I calculated the defect formation energy and maximum shift of a host atom of 11 yttrium interstitials with MACE-MPA-0 in MACE and list the results in the table below.

| crystal | crystal structure | defect | defect formation energy (eV) | max. shift of a host atom (Å) |
|---|---|---|---|---|
| Y2ScInN4 | I4/mmm | Y interstitial, cell of 33 atoms | 6.43 | 0.998 |
| YScN2 | C2/m | Y interstitial, cell of 33 atoms | 5.50 | 2.038 |
| Y2O3 | P-3m1 | Y interstitial, cell of 31 atoms | 4.49 | 0.298 |
| YTiGe | P4/nmm | Y interstitial, cell of 25 atoms | 4.08 | 0.357 |
| LaYO3 | P2/m | Y interstitial, cell of 31 atoms | 3.55 | 0.436 |
| Y2ZnPt | P4/mmm | Y interstitial, cell of 33 atoms | 3.46 | 3.446 |
| Y2Si2O7 | C2/m | Y interstitial, cell of 34 atoms | 3.40 | 0.765 |
| YScSiO5 | C2 | Y interstitial, cell of 33 atoms | 2.91 | 1.421 |
| YScTa2O8 | P2 | Y interstitial, cell of 25 atoms | 2.90 | 0.734 |
| YBi | rock salt | Y interstitial, cell of 33 atoms | 2.90 | 0.392 |
| YNbO4 | P2_1 | Y interstitial, cell of 25 atoms | 1.23 | 0.480 |

The maximum shift of a host atom ranges from 0.298 Å for the Y interstitial in Y2O3 to 3.446 Å for the Y interstitial in Y2ZnPt. In these data, knowing the maximum shift of a host atom of a crystal says little about its defect formation energy. Defect energies are given for neutral defects, with atoms exchanged with the pure elements.